### Calculated change in volume per atom, maximum gap near the Fermi level and distance to the site's neighbours of point defects in crystals that contain sulfur

Listed are 8 point defects in crystals that contain sulfur together with their change in volume per atom, maximum gap near the Fermi level and distance to the site's neighbours. The values were calculated in VASP with N12.

| crystal | crystal structure | defect | change in volume (%) | max. gap near the Fermi level (eV) | mean distance to neighbours (Å) |
|---|---|---|---|---|---|
| Cu2GeSe2S | Cmc2_1 | N-doped, cell of 36 atoms | -3.0 | 0.337 | 1.9459 |
| CdS | zinc blende | Fe-doped, cell of 32 atoms | -1.9 | 0.788 | 2.3069 |
| CuInS2 | P-4m2 | P-doped, cell of 32 atoms | 0.1 | 0.418 | 2.3387 |
| Cu2HgGeS4 | I-42m | Au-doped, cell of 32 atoms | -1.0 | 0.445 | 2.4686 |
| Ag3PS4 | Pmn2_1 | Sb-doped, cell of 32 atoms | 1.0 | 0.825 | 2.5111 |
| AlCu2BS4 | I-4 | Sn-doped, cell of 32 atoms | 3.1 | 0.917 | 2.5279 |
| ZnCd5Se2S4 | Cm | Cl-doped, cell of 24 atoms | 2.8 | 1.056 | 2.7511 |
| SnS2 | Fd-3m | I-doped, cell of 48 atoms | 1.3 | 1.267 | 2.9964 |

At the upper end of the maximum gap near the Fermi level values stands I-doped SnS2, with 1.267 eV. At the lower end stands N-doped Cu2GeSe2S, with 0.337 eV. A tendency can be seen for the maximum gap near the Fermi level to be larger in those crystals whose distance to the site's neighbours is larger. The tendency does not hold for P-doped CuInS2 and Fe-doped CdS. With a distance to the site's neighbours of 2.3387 Å, P-doped CuInS2 exceeds Fe-doped CdS (2.3069 Å) in this respect, but its maximum gap near the Fermi level of 0.418 eV is smaller than that of Fe-doped CdS, which is 0.788 eV. Separating the 4 crystals that contain copper from the others gives mean maximum gap near the Fermi level values of 0.529 eV and 0.984 eV respectively.